## Table of bulk modulus and maximum atomic spin moment for crystals that contain iron

The table lists the bulk modulus and maximum atomic spin moment of 12 crystals that contain iron, calculated with PBEsol in the unnamed plane-wave code.

```
crystal     structure  bulk modulus (GPa)  max. spin moment of an atom (μB)
Fe2Co3Ge        P-3m1               212.1                             2.796
Al3FeNi4         Cmmm               177.7                             2.594
MgFeO2         P4/mmm               141.2                             2.199
Fe4Co3Pt        Im-3m               220.5                             2.751
FeBi2          I4/mcm                78.0                             2.484
Fe2Ni5Pd       I4/mmm               217.8                             2.958
Fe2N3           P-3m1               243.2                             2.000
Fe8Co3Ni        Pm-3m               167.9                             2.678
FeH4Cl2O2        C2/m                23.7                             3.276
MnFeNi5Pd        Immm               210.8                             3.197
FeCu3Se2S2      P-42m                39.0                             2.651
TiFePb2O6      P4/mmm               172.1                             2.488
```

At the top of the range in bulk modulus stood Fe2N3 with 243.2 GPa, and at the bottom FeH4Cl2O2 with 23.7 GPa. Across the table, the maximum atomic spin moment gave no clear indication of the bulk modulus. The maximum atomic spin moment of FeBi2 (2.484 μB) was close to that of TiFePb2O6 (2.488 μB), yet their bulk modulus differed clearly, 78.0 GPa against 172.1 GPa.